Below are band gap and volume per atom for 8 crystals of space group I-42d, as obtained from calculations with r2SCAN in VASP. The column for mean atomic mass is computed from the formula alone.

| crystal | mean atomic mass (u) | band gap (eV) | volume per atom (Å³) |
|---|---|---|---|
| CaSiN2 | 24 | 4.5 | 12.02 |
| MgHfN2 | 58 | 2.9 | 13.96 |
| SnS2 | 61 | 2.4 | 28.88 |
| CdZnS2 | 60 | 2.0 | 22.28 |
| Al2GeSe | 51 | 1.5 | 23.64 |
| ZnSnP2 | 62 | 1.3 | 22.57 |
| MgSnAs2 | 73 | 1.0 | 27.62 |
| GaInN2 | 53 | 0.8 | 13.38 |

The volume per atom ranges from 12.02 Å³ for CaSiN2 to 28.88 Å³ for SnS2. Where the mean atomic mass is higher, the volume per atom is usually larger too. Compared with Al2GeSe, MgHfN2 has a higher mean atomic mass (58 u against 51 u) but a smaller volume per atom (13.96 Å³ against 23.64 Å³), contrary to the tendency. Mean volume per atom: 13.12 Å³ for the 3 crystals that contain nitrogen, 25.00 Å³ for the remaining ones.